## Calculated substitution energy and change in volume per atom of boron-doped crystals

Calculations with CP2K at the LDA level furnish the substitution energy and change in volume per atom of the 20 boron-doped crystals collected in the following table.

```
crystal     crystal structure                     defect  substitution energy (eV)  change in volume (%)
Al5InN6                    Cm  B-doped, cell of 24 atoms                       2.9                  -3.6
ZnCu2GeSe4                I-4  B-doped, cell of 32 atoms                       2.4                  -1.9
SiC                    P6_3mc  B-doped, cell of 32 atoms                       2.1                   1.4
Sc2C                CdI2 type  B-doped, cell of 27 atoms                       1.4                   1.4
Ge2Sn                    P3m1  B-doped, cell of 24 atoms                       1.4                  -3.9
GeSn              zinc blende  B-doped, cell of 32 atoms                       1.2                  -4.4
Cu2HgSiSe4                I-4  B-doped, cell of 32 atoms                       1.2                  -2.5
Si2Ge5Sn                 P3m1  B-doped, cell of 32 atoms                       1.0                  -2.9
Si2Ge3Sn                 P3m1  B-doped, cell of 24 atoms                       0.9                  -3.6
Si4Ge3                   Imm2  B-doped, cell of 28 atoms                       0.9                  -3.2
SiGe                    I-4m2  B-doped, cell of 30 atoms                       0.8                  -2.9
Si13Sn                     R3  B-doped, cell of 28 atoms                       0.8                  -3.1
Ge                    diamond  B-doped, cell of 32 atoms                       0.8                  -3.1
Si5Ge3                   P3m1  B-doped, cell of 32 atoms                       0.8                  -2.7
Si7Ge6C                    R3  B-doped, cell of 28 atoms                       0.8                  -2.8
Si3Ge                    P2/m  B-doped, cell of 32 atoms                       0.8                  -2.8
Si2GeSn                   R3m  B-doped, cell of 28 atoms                       0.7                  -3.0
Si5Sn3                   P3m1  B-doped, cell of 32 atoms                       0.5                  -2.7
Si5Sn                   P-3m1  B-doped, cell of 36 atoms                       0.2                  -2.4
Si5Ge3C2                  R3m  B-doped, cell of 30 atoms                      -1.5                   0.8
```

Knowing the substitution energy of a crystal in this set would tell one little about its change in volume per atom. A mean substitution energy of 0.7 eV is found for the 14 crystals that contain silicon, and one of 1.7 eV for the remaining crystals.

The defect energies apply to neutral defects, atoms being exchanged with the pure elements.